### Mean nearest-neighbour distance and density of crystals of space group Imm2

The following values of the mean nearest-neighbour distance and density refer to 9 crystals of space group Imm2 and were obtained from PET-MAD-S 1.6 calculations performed with UPET. Unlike the other columns, the mean atomic mass is obtained from the formula alone and not from the calculations.

```json
[
  {"crystal": "Al3As2P", "mean nearest-neighbour distance (Å)": 2.405, "density (g/cm³)": 3.3, "mean atomic mass (u)": 43.6},
  {"crystal": "MgZn4O5", "mean nearest-neighbour distance (Å)": 1.969, "density (g/cm³)": 5.1, "mean atomic mass (u)": 36.6},
  {"crystal": "In3As2P", "mean nearest-neighbour distance (Å)": 2.586, "density (g/cm³)": 5.3, "mean atomic mass (u)": 87.5},
  {"crystal": "Si2GeSnO8", "mean nearest-neighbour distance (Å)": 1.799, "density (g/cm³)": 5.6, "mean atomic mass (u)": 31.3},
  {"crystal": "Ga3As2P", "mean nearest-neighbour distance (Å)": 2.395, "density (g/cm³)": 4.9, "mean atomic mass (u)": 65.0},
  {"crystal": "In5Sb2As3", "mean nearest-neighbour distance (Å)": 2.676, "density (g/cm³)": 5.6, "mean atomic mass (u)": 104.2},
  {"crystal": "Al2In3Sb3As2", "mean nearest-neighbour distance (Å)": 2.647, "density (g/cm³)": 5.1, "mean atomic mass (u)": 91.4},
  {"crystal": "GeBi2Te2S2", "mean nearest-neighbour distance (Å)": 2.658, "density (g/cm³)": 6.3, "mean atomic mass (u)": 115.7},
  {"crystal": "YAlInN3", "mean nearest-neighbour distance (Å)": 2.172, "density (g/cm³)": 6.3, "mean atomic mass (u)": 45.5}
]
```

Crystals with a higher mean atomic mass tend, on the whole, to have a larger mean nearest-neighbour distance as well. Ga3As2P and Al3As2P illustrate that the relation is not strict: Ga3As2P has the higher mean atomic mass of the two (65.0 u against 43.6 u), yet the smaller mean nearest-neighbour distance (2.395 Å against 2.405 Å). At the upper end of the mean nearest-neighbour distance values stands In5Sb2As3, with 2.676 Å. At the lower end stands Si2GeSnO8, with 1.799 Å.